How crystals of two elements compare in density of states near the Fermi level and Fermi velocity

For 14 crystals of two elements, we calculate the density of states near the Fermi level and Fermi velocity with LDA, running the calculations in FLEUR, and collect the results in the table below. We take the structures as relaxed with r2SCAN and do not relax them again. Unlike the other columns, the mean atomic mass needs no calculation beyond the formula itself.

| crystal | DOS within 0.2 eV of the Fermi level (states/eV per atom) | mean atomic mass (u) | mean Fermi velocity (×10⁵ m/s) |
|---|---|---|---|
| ZrTa (P-3m1) | 1.6 | 136 | 2.759 |
| TiRh (CsCl type) | 1.4 | 75 | 3.499 |
| ZrAg (R-3m) | 1.1 | 100 | 3.923 |
| VN (rock salt) | 0.8 | 32 | 4.305 |
| AuO2 (fluorite) | 0.8 | 76 | 3.332 |
| Na3N (ReO3 type) | 0.7 | 21 | 1.282 |
| CoP (NiAs type) | 0.6 | 45 | 5.099 |
| Au3Pt (Cu3Au type) | 0.5 | 196 | 6.503 |
| CuPt (R-3m) | 0.4 | 129 | 7.322 |
| In3Cu (Cu3Au type) | 0.4 | 102 | 13.041 |
| YGa3 (Cu3Au type) | 0.4 | 75 | 7.691 |
| IrSi2 (fluorite) | 0.3 | 83 | 7.939 |
| InAu (P4/mmm) | 0.3 | 156 | 12.903 |
| ReO3 (ReO3 type) | 0.2 | 59 | 8.665 |

Where the density of states near the Fermi level is higher, the Fermi velocity tends to be lower. With a density of states near the Fermi level of 1.4 states/eV per atom, TiRh outranks Na3N at 0.7 states/eV per atom. Its Fermi velocity, however, comes out higher: 3.499 ×10⁵ m/s for TiRh against 1.282 ×10⁵ m/s for Na3N.

In3Cu likewise defies the tendency when set against IrSi2. Its density of states near the Fermi level reaches 0.4 states/eV per atom, while IrSi2 stops at 0.3 states/eV per atom. Yet the Fermi velocity of In3Cu, 13.041 ×10⁵ m/s, is higher than that of IrSi2, 7.939 ×10⁵ m/s. The Fermi velocity ranges from 1.282 ×10⁵ m/s for Na3N up to 13.041 ×10⁵ m/s for In3Cu.